# Calculated Young's modulus, Debye temperature and elastic constant C12, crystals that contain actinium

Runs in the unnamed code with r2SCAN gave the Young's modulus, Debye temperature and elastic constant C12 of the 6 crystals that contain actinium listed in the table.

```
crystal,Young's modulus (GPa),elastic Debye temperature (K),C12 (GPa)
AcLa7 (Fm-3m),29.88,131.5,18.61
Ac2ZnPb (Heusler),45.33,142.3,37.59
Ac2ZnSn (Heusler),48.30,156.1,39.57
Ac2ZnHg (Heusler),58.68,162.7,34.78
AcN (wurtzite),50.11,172.5,84.34
Ac2ZnGe (Heusler),58.30,176.5,37.81
```

- The Young's modulus was highest for Ac2ZnHg (58.68 GPa) and lowest for AcLa7 (29.88 GPa).
- Crystals with a higher Young's modulus mostly had a higher Debye temperature as well.
- Ac2ZnHg and AcN were one exception. Although Ac2ZnHg had the higher Young's modulus (58.68 GPa, against 50.11 GPa for AcN), its Debye temperature of 162.7 K was lower than the 172.5 K of AcN.
- The series Ac2ZnGe 58.30 GPa, Ac2ZnSn 48.30 GPa, Ac2ZnPb 45.33 GPa showed the Young's modulus falling at each step down the group.